### Computed values of distance to the site's neighbours and change in volume per atom for point defects in crystals that contain silicon

Listed here are the distance to the site's neighbours and change in volume per atom of 20 point defects in crystals that contain silicon, each value calculated with r2SCAN in VASP.

```
crystal      crystal structure                                                                defect  mean distance to neighbours (Å)  change in volume (%)
TaSi3C4                   P3m1                                             B-doped, cell of 32 atoms                           1.9494                  1.26
TaWSi2C4                  P3m1                                             N-doped, cell of 32 atoms                           1.9899                 -0.69
HfSiC2                     R3m  Y-doped, +2.25% biaxial strain in the (0001) plane, cell of 28 atoms                           2.3041                  0.99
SiGe2Sn3N8                  Pm                                                               12.5% S                           2.3586                 12.34
BeSiAs2                  I-42d                                            Se-doped, cell of 32 atoms                           2.3853                 -0.01
LaCu2Si2                I4/mmm                                                                25% Pd                           2.4646                  2.11
Si3Sn                     P2/m                                                               16.7% P                           2.4767                 -1.45
SiSn                       R3m                                            Al-doped, cell of 30 atoms                           2.5374                 -1.15
NiPdSi2                   Pmm2                                                                 25% C                           2.5376                 -2.17
NiIrSi2                 Pmn2_1                                                              12.5% Cu                           2.5536                 -0.78
VSi2                    P6_422                                                              16.7% Ti                           2.5974                  1.89
MoSi2                   P6_222                                                               5.56% P                           2.6169                  0.14
Pd4Pt2Si3                 Amm2                                                              8.33% Sb                           2.6412                  2.52
Si3Sn2                    C2/m                                                              12.5% In                           2.6413                 -0.10
HfTi3Si4                    Pm                                                              6.25% Al                           2.6502                  0.77
Pd2Pt2Si3Ge                 Pm                                                              8.33% Ga                           2.6687                  0.24
SiGe3                       Cm                                            Bi-doped, cell of 36 atoms                           2.6939                  2.71
Mo3Si                    Pm-3n                                            Ge-doped, cell of 32 atoms                           2.7554                  0.38
Li2Si                     R-3m                                                                25% Ag                           2.8523                  0.69
Ti3TaSi4                  Pmmm                                            Sc-doped, cell of 32 atoms                           2.8596                  1.43
```

Sorting the crystals by change in volume per atom does not bring their distance to the site's neighbours into any recognisable order.